### Table of formation energy, density and mean nearest-neighbour distance: crystals of space group P-31m

Listed below are 9 crystals of space group P-31m together with their formation energy, density and mean nearest-neighbour distance. The values come from PET-OMat-S+D3(BJ) calculations performed in UPET 0.3.1. The mean atomic mass given in the table is derived from the composition alone.

```
crystal     formation energy (eV/atom)  mean atomic mass (u)  density (g/cm³)  mean nearest-neighbour distance (Å)
BiI3                             −0.78                147.42             5.77                                3.091
SbI3                             −0.67                125.62             5.13                                3.031
YI3                              −1.76                117.40             4.69                                3.019
AsI3                             −0.52                113.91             5.12                                2.861
Zr2HfSe6                         −1.34                 92.75             6.33                                2.672
ZrPt2S6                          −0.76                 74.86             6.09                                2.421
Zr2PtS6                          −1.18                 63.32             5.03                                2.460
Sc6GaIn2N9                       −1.38                 38.62             5.63                                2.221
Sc6Ga2InN9                       −1.42                 36.11             5.43                                2.188
```

The mean nearest-neighbour distance is largest for BiI3 and smallest for Sc6Ga2InN9, with values of 3.091 Å and 2.188 Å respectively. The mean atomic masses and mean nearest-neighbour distances broadly follow each other: where the mean atomic mass is higher, the mean nearest-neighbour distance is mostly larger too. ZrPt2S6 and Zr2PtS6 run counter to this tendency. ZrPt2S6 has the higher mean atomic mass of the two, 74.86 u against 63.32 u, but a smaller mean nearest-neighbour distance, 2.421 Å against 2.460 Å.